## Calculated Poisson's ratio, elastic constant C33, shear modulus and elastic constant C13 for crystals of space group R-3m

The following table gives the Poisson's ratio, elastic constant C33, shear modulus and elastic constant C13 of 17 crystals of space group R-3m. The values are results of PBEsol calculations carried out in the unnamed plane-wave code. The calculations cannot tell whether each of these crystals can be made, and a number of them are purely hypothetical.

| crystal | Poisson's ratio | C33 (GPa) | shear modulus (GPa) | C13 (GPa) |
|---|---|---|---|---|
| TiMo2B6 | 0.2306 | 410 | 194.1 | 194 |
| ScVN2 | 0.2165 | 522 | 191.9 | 159 |
| HfSi5N8 | 0.2118 | 527 | 189.9 | 118 |
| Re2W3 | 0.3017 | 591 | 158.2 | 217 |
| Hf2AlC | 0.2209 | 247 | 95.3 | 72 |
| AlGaCu2O4 | 0.3194 | 539 | 71.8 | 103 |
| Sc3S2 | 0.2717 | 155 | 48.0 | 64 |
| ZrMoSi2 | 0.3686 | 169 | 43.3 | 136 |
| Lu2C | 0.2762 | 129 | 39.1 | 24 |
| Pb2SeS | 0.2662 | 81 | 31.4 | 44 |
| CsLuS2 | 0.2405 | 101 | 29.8 | 27 |
| Gd2C | 0.2969 | 69 | 24.2 | 21 |
| BaSrMn2F12 | 0.3169 | 132 | 24.1 | 35 |
| ZnCdC2N4 | 0.3964 | 336 | 24.1 | 86 |
| CsCd4P3 | 0.2798 | 67 | 23.1 | 24 |
| Cs2Ge2O3 | 0.2040 | 30 | 20.7 | 5 |
| Cs4HfGeCl12 | 0.2718 | 20 | 6.0 | 6 |

The elastic constant C13 and the shear modulus broadly go together: crystals whose elastic constant C13 is higher mostly have a higher shear modulus. A departure from this is found for ZnCdC2N4 and Lu2C. Although the elastic constant C13 of ZnCdC2N4 is higher (86 GPa versus 24 GPa), its shear modulus is lower (24.1 GPa versus 39.1 GPa). TiMo2B6 shows the highest shear modulus in the table (194.1 GPa), Cs4HfGeCl12 the lowest (6.0 GPa).